Table of elastic constant C11, longitudinal speed of sound and elastic constant C44 for crystals of the WC type that contain tungsten

Calculated values (PBEsol, GPAW) of the elastic constant C11, longitudinal speed of sound and elastic constant C44 for 6 crystals of the WC type that contain tungsten follow.

| crystal | C11 (GPa) | longitudinal speed of sound (km/s) | C44 (GPa) |
|---|---|---|---|
| WC | 741.4 | 7.2 | 323 |
| WN | 692.9 | 6.3 | 131 |
| RuW | 506.6 | 5.6 | 119 |
| RhW | 447.8 | 5.4 | 146 |
| WP | 393.6 | 6.1 | 192 |
| WGe | 286.6 | 5.1 | 203 |

The highest longitudinal speed of sound in the table belongs to WC (7.2 km/s), the lowest to WGe (5.1 km/s). As a rule, a higher elastic constant C11 goes with a higher longitudinal speed of sound, though not in every case. The tendency fails for RuW and WP. Although RuW has the higher elastic constant C11 (506.6 GPa against 393.6 GPa), its longitudinal speed of sound is lower (5.6 km/s against 6.1 km/s).